Table of density and volume per atom for crystals that contain barium

For 14 crystals that contain barium we calculated the density and volume per atom with PET-OMat-S in UPET 0.3.1, and the results are gathered in the table below. While the other values are calculated, the mean atomic mass is read off from the composition given by the formula.

| crystal | density (g/cm³) | volume per atom (Å³) | mean atomic mass (u) |
|---|---|---|---|
| Ba2VInO6 (P4/mmm) | 6.3 | 14.248 | 53.6 |
| BaFeCuAs2 (I-4m2) | 6.4 | 21.139 | 81.3 |
| BaMg2Al2 (Cm) | 2.9 | 27.776 | 48.0 |
| BaNbIr6Si4 (P6/mmm) | 12.4 | 16.705 | 124.7 |
| BaCaTi2O6 (P4/mmm) | 4.9 | 12.431 | 36.9 |
| Ba2MnCrO6 (P-3m1) | 5.5 | 14.437 | 47.8 |
| Ba2ZrTiSe6 (Pmm2) | 5.2 | 28.132 | 88.8 |
| BaMg2Sb2 (P-3m1) | 4.3 | 33.131 | 85.9 |
| Ba3SrNb2O9 (P6_3/mmc) | 5.3 | 17.279 | 55.3 |
| BaCd2Sb2 (P-3m1) | 6.0 | 33.661 | 121.1 |
| BaTiCuH6 (F-43m) | 3.7 | 12.730 | 28.3 |
| Ba2CoSi2O7 (P-42_1m) | 4.4 | 15.769 | 41.8 |
| BaCrO2 (P4/mmm) | 5.6 | 16.371 | 55.3 |
| BaLi2SnSe4 (P-42c) | 4.2 | 28.621 | 73.2 |

The volume per atom and the mean atomic mass broadly move together here, with a larger volume per atom typically paired with a higher mean atomic mass. The tendency does not hold for BaLi2SnSe4 and BaNbIr6Si4. Although the volume per atom of BaLi2SnSe4 is larger (28.621 Å³ against 16.705 Å³), its mean atomic mass is lower than that of BaNbIr6Si4 (73.2 u against 124.7 u). The same happens with BaMg2Al2 and BaCrO2: although the volume per atom of BaMg2Al2 is larger (27.776 Å³ compared with 16.371 Å³), the mean atomic mass of BaMg2Al2 is lower, at 48.0 u against 55.3 u for BaCrO2. BaMg2Al2 and Ba2ZrTiSe6 match closely in volume per atom (27.776 Å³ versus 28.132 Å³) but are well apart in mean atomic mass, where BaMg2Al2 has 48.0 u and Ba2ZrTiSe6 has 88.8 u.